# Worked example: maximum atomic spin moment and maximum gap near the Fermi level of point defects in crystals that contain silicon

The table below lists the maximum atomic spin moment and maximum gap near the Fermi level of 11 point defects in crystals that contain silicon, all calculated with r2SCAN+D4 in the unnamed code.

| crystal | crystal structure | defect | max. spin moment of an atom (μB) | max. gap near the Fermi level (eV) |
|---|---|---|---|---|
| Ba2SiO4 | Pnma | Ba vacancy (20-fold site), cell of 27 atoms | 0.50 | 5.2 |
| CdCuAgSiTe4 | I-4 | Bi-doped, cell of 40 atoms | 0.09 | 0.6 |
| SiN2 | Pa-3 | Cl-doped, cell of 48 atoms | 0.27 | 2.7 |
| Mg2SiO4 | P-3m1 | N-doped, cell of 42 atoms | 0.48 | 4.6 |
| ZnAg2SiTe4 | I-4 | Bi-doped, cell of 40 atoms | 0.11 | 0.8 |
| ZnAg2SiS4 | Pc | In-doped, cell of 32 atoms | 0.22 | 1.2 |
| ThSiO4 | I4_1/amd | Th vacancy, cell of 35 atoms | 0.40 | 4.4 |
| BaSi2 | Pnma | 6.25% Cl | 0.13 | 0.3 |
| SiS2 | I-42d | Bi-doped, cell of 48 atoms | 0.14 | 1.7 |
| SiSe2 | Ibam | Sb-doped, cell of 48 atoms | 0.20 | 1.2 |
| SiBiTe3 | – | Te-on-Bi antisite, sheet, cell of 30 atoms | 0.40 | 1.1 |

No crystal in the table exceeds the maximum gap near the Fermi level of the Ba vacancy in Ba2SiO4, which is 5.2 eV, and none falls below that of BaSi2 with 6.25% Cl, which is 0.3 eV. Crystals with a larger maximum atomic spin moment tend, on the whole, to have a larger maximum gap near the Fermi level as well.

Compare the Te-on-Bi antisite in SiBiTe3 with Bi-doped SiS2: the Te-on-Bi antisite in SiBiTe3 has the larger maximum atomic spin moment, 0.40 μB as against 0.14 μB, and yet its maximum gap near the Fermi level (1.1 eV) is smaller than that of Bi-doped SiS2 (1.7 eV). The 3 crystals that contain oxygen have a mean maximum gap near the Fermi level of 4.7 eV, while the others average 1.2 eV.